**Calculated minimum direct gap, ionisation energy and mean nearest-neighbour distance across sheets that contain zirconium**

Listed below are 12 sheets that contain zirconium with their minimum direct gap, ionisation energy and mean nearest-neighbour distance, all calculated with PBE+D3(BJ) in GPAW 26.7.0.

| crystal | form | minimum direct gap (eV) | ionisation energy (eV) | mean nearest-neighbour distance (Å) |
|---|---|---|---|---|
| ZrSnN2Cl2 | single layer | 1.646 | 7.1 | 2.31 |
| ZrBrN | turned 180°, Br over N | 2.036 | 6.2 | 2.39 |
| Zr2HfS6 | 2 layers | 1.179 | 6.4 | 2.55 |
| ZrS2 | turned 180°, S over Zr | 1.625 | 6.4 | 2.56 |
| ZrSnS4 | single layer | 0.919 | 6.5 | 2.56 |
| ZrHf3Se4S4 | single layer | 0.677 | 5.7 | 2.59 |
| ZrCl2 | single layer | 1.632 | 4.0 | 2.59 |
| ZrHfSe3S | single layer | 0.548 | 5.6 | 2.61 |
| ZrHfSe4 | 4 layers | 0.242 | 5.4 | 2.67 |
| ZrHf2Se6 | 3 layers | 1.117 | 5.5 | 2.67 |
| ZrSe2 | 5 layers | 1.014 | 5.5 | 2.70 |
| ZrSn3Se8 | single layer | 0.243 | 5.9 | 2.71 |

In general, a larger mean nearest-neighbour distance goes with a smaller minimum direct gap in this table. Consider ZrHf2Se6 and ZrHf3Se4S4. Although the mean nearest-neighbour distance of ZrHf2Se6 is larger (2.67 Å against 2.59 Å), its minimum direct gap is larger: 1.117 eV against 0.677 eV. Also against the trend: ZrSe2 has a larger mean nearest-neighbour distance than ZrHfSe3S (2.70 Å vs. 2.61 Å) but a larger minimum direct gap (1.014 eV vs. 0.548 eV). Of the entries, 6 contain selenium. Their mean minimum direct gap is 0.640 eV, against 1.506 eV for the remainder.